Here are 9 films that contain oxygen, each with its band gap, ionisation energy and electron affinity. The numbers come from calculations with PBEsol, run in VASP. Before these calculations, the structures had already been relaxed with PBE.

| crystal | crystal structure | film | band gap (eV) | ionisation energy (eV) | electron affinity (eV) |
|---|---|---|---|---|---|
| Cu2O(111) | Pn-3m | 7.5 Å | 0.534 | 4.94 | 4.4 |
| ZnO(10-10) | – | 11 Å, Zn at the surface | 0.857 | 5.89 | 5.0 |
| MgZn2O3(110) | Cmc2_1 | 9.7 Å | 1.787 | 5.75 | 4.0 |
| AlBiO3(11-20) | R3c | 10.8 Å | 2.339 | 5.81 | 3.5 |
| Y2O3(0001) | R-3c | 10.1 Å | 2.423 | 3.56 | 1.1 |
| TiO2(001) | C2/m | 6.3 Å | 2.459 | 6.93 | 4.5 |
| ScInO3(100) | C2/m | 5.8 Å | 2.567 | 6.58 | 4.0 |
| AlGaO3(100) | C2/m | 20.9 Å | 2.672 | 6.99 | 4.3 |
| LiSiNO(100) | Pca2_1 | 7.9 Å | 3.473 | 6.04 | 2.6 |

Look down the table, and a pattern appears. A higher ionisation energy generally goes with a larger band gap. Compare ZnO(10-10) with Y2O3(0001). The ionisation energy is 5.89 eV for ZnO(10-10) and 3.56 eV for Y2O3(0001). The band gap is 0.857 eV for ZnO(10-10) and 2.423 eV for Y2O3(0001). So ZnO(10-10) has the higher ionisation energy but the smaller band gap. Of all the crystals here, LiSiNO(100) has the largest band gap, at 3.473 eV. Cu2O(111) has the smallest, at 0.534 eV. The ionisation energy of ZnO(10-10) is 5.89 eV, and that of AlBiO3(11-20) is 5.81 eV. These are nearly the same. The band gap, 0.857 eV against 2.339 eV, is clearly not.